Each row of the table belongs to one of 17 crystals that contain cobalt and gives formation energy, Young's modulus and elastic constant C11, calculated with SevenNet-l3i5 in SevenNet 0.13.0.

```
crystal       structure  formation energy (eV/atom)  Young's modulus (GPa)  C11 (GPa)
BaCoNiAs2         I-4m2                     −0.6464                     54        111
Sc2Co2N3Cl3       P-6m2                     −0.7368                     54        215
NbMnInCo          F-43m                     −0.0729                     74        170
Co2Ni2RuSi10        R3m                     −0.4383                     80        204
CoCuPt2           I-4m2                     −0.0843                    131        248
Al2Co9Ge          P-3m1                     −0.1948                    131        279
TiNbCo6           P-6m2                     −0.2307                    149        281
MnFe6Co          P4/mmm                     −0.0445                    156        306
Co2NiRu3         P4/mmm                      0.1736                    160        221
CoNiPt             P3m1                      0.0459                    170        266
Al2CoRh          P4/mmm                     −0.8636                    192        265
CoNiPt2           I-4m2                     −0.1038                    203        281
Co3Ni3Cu2         P-4m2                      0.0489                    214        267
FeCoNi2            R-3m                      0.0456                    219        273
FeCo2Ni          I4/mmm                     −0.0568                    248        262
TaCo4Mo           F-43m                     −0.1921                    248        324
Ta2Co9W           P-3m1                     −0.2176                    277        425
```

At the top of the range, Ta2Co9W reaches an elastic constant C11 of 425 GPa. At the bottom stands BaCoNiAs2 with 111 GPa. In most cases, the Young's modulus is higher where the elastic constant C11 is higher. MnFe6Co runs against this: its elastic constant C11 is higher than that of FeCo2Ni (306 GPa against 262 GPa), yet its Young's modulus, 156 GPa, is lower than the 248 GPa of FeCo2Ni.